**Results for crystals of space group I4/mmm: lattice parameter c, band gap and formation energy**

The table lists the lattice parameter c, band gap and formation energy of 6 crystals of space group I4/mmm, calculated with AM05 in Quantum ESPRESSO.

| crystal | c (Å) | band gap (eV) | formation energy (eV/atom) |
|---|---|---|---|
| SrCu2S2 | 12.280 | 0.893 | -0.871 |
| BaCu2S2 | 12.417 | 0.356 | -0.909 |
| Bi2SeO2 | 12.175 | 0.426 | -0.972 |
| Sc2SeO2 | 11.251 | 1.134 | -2.880 |
| Cu2PbS2 | 12.714 | 0.000 | -0.218 |
| CaCu2S2 | 12.231 | 0.925 | -0.817 |

There is a general trend in the table. When the lattice parameter c is larger, the formation energy is in most cases higher as well. Not every pair follows the tendency. BaCu2S2 has the larger lattice parameter c (12.417 Å, compared with 12.231 Å for CaCu2S2), yet its formation energy is lower (-0.909 eV/atom, compared with -0.817 eV/atom). Of the crystals in the table, Cu2PbS2 has the highest formation energy (-0.218 eV/atom) and Sc2SeO2 has the lowest formation energy (-2.880 eV/atom). Measured band gaps are usually larger than those obtained with AM05.